The table below lists the band gap, volume per atom and density of 7 crystals of 5 elements, calculated with TM in VASP.

```
crystal         structure  band gap (eV)  volume per atom (Å³)  density (g/cm³)
Ga2CuPSeS          C222_1           0.55                19.951              4.8
Al2GaCd3Bi3Te3         Cm           0.00                32.873              6.2
AlCdCuHgSe4           I-4           0.32                24.732              6.0
Ag2HgSnSe2S2           Cm           0.00                25.907              6.1
BaSrAgSbO6            I-4           0.87                14.017              6.5
Ac4AsPH4Br2          C2/m           1.49                22.114              7.4
Ag2HgSnSe2S2         Fmm2           0.00                25.968              6.1
```

Those 3 crystals that contain mercury show a mean band gap of 0.11 eV, whereas the others show 0.73 eV. For most of the crystals, a larger volume per atom goes together with a smaller band gap. One departure from the trend involves Ac4AsPH4Br2 and Ga2CuPSeS: Ac4AsPH4Br2 has the larger volume per atom of the two (22.114 Å³ versus 19.951 Å³) but the larger band gap (1.49 eV versus 0.55 eV).